Below are 8 crystals of space group Amm2 that contain selenium. The columns give their lattice parameter b and band gap. These values come from AM05 calculations in SIESTA. The mean atomic mass is a property of the formula. The calculations do not produce it.

| crystal | b (Å) | mean atomic mass (u) | band gap (eV) |
|---|---|---|---|
| Cd4SeS3 | 8.33 | 78.1 | 1.0 |
| ZnCd3Se4 | 8.45 | 89.8 | 0.8 |
| ZnCd3TeSe3 | 8.57 | 95.9 | 0.7 |
| ZnCd3Te2Se2 | 8.80 | 102.0 | 0.6 |
| Zn2Pb6Te5Se3 | 8.90 | 140.6 | 0.0 |
| ZnCd3Te3Se | 8.90 | 108.0 | 0.7 |
| Sn2Pb6Te5Se3 | 8.96 | 147.2 | 0.0 |
| Cd3PbSe4 | 9.14 | 107.5 | 0.2 |

The lattice parameter b mostly grows with the mean atomic mass. A few crystals may break this pattern. Zn2Pb6Te5Se3 and Cd3PbSe4 go against this tendency. Zn2Pb6Te5Se3 has the higher mean atomic mass, 140.6 u against 107.5 u. Yet its lattice parameter b is smaller, 8.90 Å against 9.14 Å. The largest lattice parameter b belongs to Cd3PbSe4, with 9.14 Å. The smallest belongs to Cd4SeS3, with 8.33 Å. Split the table by whether the crystals contain lead. The 3 that do have a mean lattice parameter b of 9.00 Å. The rest have 8.61 Å. The band gaps here come from AM05. Such band gaps are usually smaller than measured ones. These results do not tell us whether every crystal here can be made. Some of them exist only on paper.